# Results for films with (110) faces: density of states near the Fermi level, surface energy and mean nearest-neighbour distance

This table collects our PBEsol results for the density of states near the Fermi level, surface energy and mean nearest-neighbour distance of 9 films with (110) faces. We run all calculations in the unnamed code.

| crystal | crystal structure | film | DOS within 0.2 eV of the Fermi level (states/eV per atom) | surface energy (J/m²) | mean nearest-neighbour distance (Å) |
|---|---|---|---|---|---|
| ZrN(110) | rock salt | 19.3 Å | 0.38 | 2.893 | 2.231 |
| Ti2N(110) | rutile | 3.5 Å | 0.85 | 2.614 | 1.999 |
| NbC(110) | zinc blende | 5.1 Å | 0.58 | 2.169 | 2.025 |
| WMoN2(110) | Pmm2 | 5.0 Å | 0.54 | 2.124 | 2.064 |
| Ti(110) | fcc | 8.6 Å | 1.51 | 2.063 | 2.750 |
| TiAlCu2(110) | Heusler | 4.2 Å | 0.89 | 1.955 | 2.525 |
| Y4TaN5(110) | I4 | 10.5 Å | 0.36 | 1.892 | 2.205 |
| NiSi2(110) | fluorite | 11.4 Å | 0.26 | 1.327 | 2.296 |
| In(110) | bcc | 13.2 Å | 0.57 | 0.456 | 3.181 |

We find no clear link between density of states near the Fermi level and surface energy here. For the remaining crystals the mean density of states near the Fermi level is 0.45 states/eV per atom, while for the 3 that contain titanium it is 1.08 states/eV per atom. The density of states near the Fermi level ranges from 0.26 states/eV per atom for NiSi2(110) to 1.51 states/eV per atom for Ti(110). The density of states near the Fermi level of NbC(110) is 0.58 states/eV per atom and that of In(110) is 0.57 states/eV per atom, almost the same, yet the surface energy differs clearly, 2.169 J/m² against 0.456 J/m².